In this experiment the transverse speed of sound, shear modulus, longitudinal speed of sound and elastic constant C11 of 13 crystals of space group F-43m were computed with PET-OMat-S, and UPET was used for all runs. The table collects the results. These results say nothing about whether every crystal listed can be made. Some are known only from calculations.

| crystal | transverse speed of sound (km/s) | shear modulus (GPa) | longitudinal speed of sound (km/s) | C11 (GPa) |
|---|---|---|---|---|
| BeFeNiSi | 4.1 | 105.77 | 7.53 | 309.0 |
| Mn4GeS8 | 3.0 | 37.28 | 6.05 | 158.0 |
| AlGaRu4O8 | 2.2 | 32.45 | 5.89 | 300.2 |
| BaSrMgReO6 | 3.2 | 68.48 | 5.72 | 203.4 |
| TaCo4W | 3.0 | 118.62 | 5.37 | 368.2 |
| ZrVMnOs | 2.7 | 78.07 | 5.37 | 365.6 |
| GdMgCo4 | 2.0 | 33.02 | 4.32 | 140.2 |
| Li2CuSb | 2.3 | 28.49 | 4.19 | 68.3 |
| YHfFe4 | 2.4 | 52.12 | 4.18 | 151.3 |
| Ta4FeS8 | 1.9 | 23.64 | 4.07 | 101.8 |
| ReTeS | 2.2 | 42.44 | 3.83 | 115.8 |
| LaLuFe4 | 2.0 | 34.49 | 3.67 | 114.7 |
| CsRbAl2Cl6 | 1.8 | 8.64 | 3.44 | 35.0 |

The longitudinal speed of sound spans from 3.44 km/s for CsRbAl2Cl6 to 7.53 km/s for BeFeNiSi. The transverse speed of sound and the longitudinal speed of sound move mostly in the same direction: a higher transverse speed of sound usually goes with a higher longitudinal speed of sound. TaCo4W and AlGaRu4O8 go against this tendency: TaCo4W has the higher transverse speed of sound (3.0 km/s against 2.2 km/s), yet its longitudinal speed of sound is lower, 5.37 km/s against 5.89 km/s. Likewise, the transverse speed of sound of YHfFe4 is higher than that of GdMgCo4, with 2.4 km/s against 2.0 km/s, while the longitudinal speed of sound of YHfFe4 is lower, at 4.18 km/s against 4.32 km/s.